### A table of maximum atomic spin moment, density and formation energy for crystals of three elements

For 8 crystals of three elements, we calculated the maximum atomic spin moment, density and formation energy using PBEsol as implemented in VASP 6.6.1, and the results are collected here.

```
crystal           max. spin moment of an atom (μB)  density (g/cm³)  formation energy (eV/atom)
FePt3B4 (Cm)                                 0.337           14.144                     -0.0508
CoNiRu2 (R-3m)                               0.997           11.085                      0.1729
MnFeCo (I4mm)                                2.189            8.607                      0.0816
CrSiPb (C2)                                  2.127            8.531                      0.3232
GaCoSn (I4mm)                                0.446            8.148                      0.0398
Mn2Re2O7 (Fd-3m)                             4.413            7.832                     -1.3189
CrFeAs2 (P-3m1)                              2.337            7.475                     -0.1920
Y2Mn2Se7 (Fd-3m)                             3.079            5.610                     -0.9935
```

Crystals with a higher density tend to have a smaller maximum atomic spin moment. MnFeCo and GaCoSn go against this trend: MnFeCo has the higher density of the two (8.607 g/cm³ against 8.148 g/cm³), yet its maximum atomic spin moment is larger (2.189 μB against 0.446 μB). For the 3 crystals that contain manganese, the density averages 7.350 g/cm³. The other crystals average 9.877 g/cm³. Among these crystals, FePt3B4 has the highest density (14.144 g/cm³) and Y2Mn2Se7 the lowest (5.610 g/cm³).